### Bulk modulus, density and maximum zone-centre phonon frequency without LO shift of crystals of space group P6_3/mmc, as calculated

What you see in the table are the bulk modulus, density and maximum zone-centre phonon frequency without LO shift of 16 crystals of space group P6_3/mmc, calculated with PET-OMat-S using UPET 0.3.1. The mean atomic mass is just the formula's atomic masses averaged, so it is not an output of the calculations.

```
crystal   bulk modulus (GPa)  density (g/cm³)  mean atomic mass (u)  max. phonon at Γ, no LO shift (cm⁻¹)
Na2LiSn                   20              2.6                  42.9                                   274
V2AlN                    163              5.0                  35.7                                   586
LaZnSi                    74              5.7                  77.5                                   316
LiYTa                     62              7.3                  92.3                                   395
TiMo2N3                  313              7.8                  47.0                                   562
La2Ir2I                   57              8.9                 157.8                                   207
Nb2Co3Ni                 195              9.1                  70.2                                   355
Zr2HfN3                  236              9.3                  67.2                                   623
MgWN2                    258              9.9                  59.0                                   763
HfCu3                    129             10.5                  92.3                                   207
NbW2C3                   257             10.9                  82.8                                   715
Zn3Pt2                   106             11.0                 117.3                                   184
GdHgPb                    48             11.4                 188.3                                   112
FeRu3                    263             11.5                  89.8                                   255
VWN2                     362             11.6                  65.7                                   666
Ta2GaFe3                 193             12.2                  99.9                                   358
```

If you scan the maximum zone-centre phonon frequency without LO shift column, the top value belongs to MgWN2 with 763 cm⁻¹ and the bottom value to GdHgPb with 112 cm⁻¹. If you sort by maximum zone-centre phonon frequency without LO shift, the mean atomic mass tends to drop as you go along. It is a tendency, not a strict rule. Not every pair fits. For NbW2C3 the maximum zone-centre phonon frequency without LO shift is 715 cm⁻¹ and for Na2LiSn it is 274 cm⁻¹, so NbW2C3 is ahead there. Its mean atomic mass, however, is higher: 82.8 u for NbW2C3, 42.9 u for Na2LiSn. The 3 crystals that contain tungsten have a mean maximum zone-centre phonon frequency without LO shift of 715 cm⁻¹. For the rest, the mean is 341 cm⁻¹.